We calculated the band gaps of 10 crystals that contain indium. The method was r2SCAN+D4. The calculations ran in VASP 6.6.1. The atomic positions and cells had already been relaxed with PBEsol. Unlike the other values, the mean atomic mass is fixed by the formula.

```
crystal             mean atomic mass (u)  band gap (eV)
AlGaIn2Se6 (P-6m2)                    80          0.000
GaInSb2 (F-43m)                      107          0.000
Ga3InN4 (Pm-3m)                       48          0.000
GaInSbP (P3m1)                        84          0.000
In3SbS3 (R3c)                         80          1.274
InS (Pnnm)                            73          1.283
AlInAsP (Pmm2)                        62          1.483
In2O3 (Pbcn)                          56          1.560
Al2GaInP4 (R3m)                       45          1.578
GaInO3 (R3c)                          47          2.384
```

Take the 3 crystals that contain antimony. Their band gaps average 0.425 eV. The remaining crystals average 1.184 eV. As a rule, a higher mean atomic mass goes with a smaller band gap in this table. Compare InS with Ga3InN4. InS has a mean atomic mass of 73 u, Ga3InN4 one of 48 u. Still, InS has a larger band gap, with 1.283 eV against 0.000 eV.